**Band gaps in a set of crystals of space group Immm**

We calculated the band gaps of 10 crystals of space group Immm with optB88-vdW in CP2K, and the table collects the results. The geometries come from an earlier relaxation with r2SCAN. The mean atomic mass was obtained from the chemical formula rather than from the calculations.

```
crystal    mean atomic mass (u)  band gap (eV)
AgW3                        165           0.00
ZrHf4N5                      88           0.00
Hf3Ti2C5                     69           0.00
Zr2HfN3                      67           0.00
KNi2Sb2P2                    66           0.00
Li9Bi2Sb                     50           0.60
Zr4HfO10                     47           3.40
AlGa2N3                      35           1.20
NaC                          18           3.66
LiC                           9           3.54
```

Comparing any two crystals, the one with the higher mean atomic mass usually has the smaller band gap. For Zr4HfO10 and AlGa2N3, the mean atomic mass is 47 u and 35 u, and the band gap is 3.40 eV and 1.20 eV. Here the crystal with the higher mean atomic mass has the larger band gap, against the tendency. A mean band gap of 2.40 eV holds for the 3 crystals that contain carbon, against 0.74 eV for the rest.